# Crystals of space group R3 that contain oxygen: elastic constant C33, elastic constant C12 and minimum optical phonon frequency

The table lists elastic constant C33, elastic constant C12 and minimum optical phonon frequency for 10 crystals of space group R3 that contain oxygen. All values were calculated with SevenNet-0 in SevenNet.

```
crystal    C33 (GPa)  C12 (GPa)  min. optical phonon at Γ (cm⁻¹)
KLiNb2O6         157         53                             42.0
KNaNb2O6         182         58                             64.0
NbCuWO6          174        117                             50.3
HfZn2PbO6        193        120                             59.3
GaHgSn2O6        130        120                             66.4
GaInSn2O6        177        130                             78.2
Ti2ZnNiO6        213        140                            125.8
HfZn2SnO6        232        145                             78.5
HfZn2GeO6        266        159                             86.0
HfZn2SiO6        290        188                             83.5
```

- The minimum optical phonon frequency and the elastic constant C12 tend to rise together. Crystals with a higher minimum optical phonon frequency mostly have a higher elastic constant C12.
- Compare Ti2ZnNiO6 with HfZn2SiO6. The minimum optical phonon frequency of Ti2ZnNiO6 is higher, at 125.8 cm⁻¹ against 83.5 cm⁻¹. The elastic constant C12 of Ti2ZnNiO6 is lower, at 140 GPa against 188 GPa. This breaks the trend.
- Mean minimum optical phonon frequency: 52.1 cm⁻¹ for the 3 crystals that contain niobium, 82.5 cm⁻¹ for all others.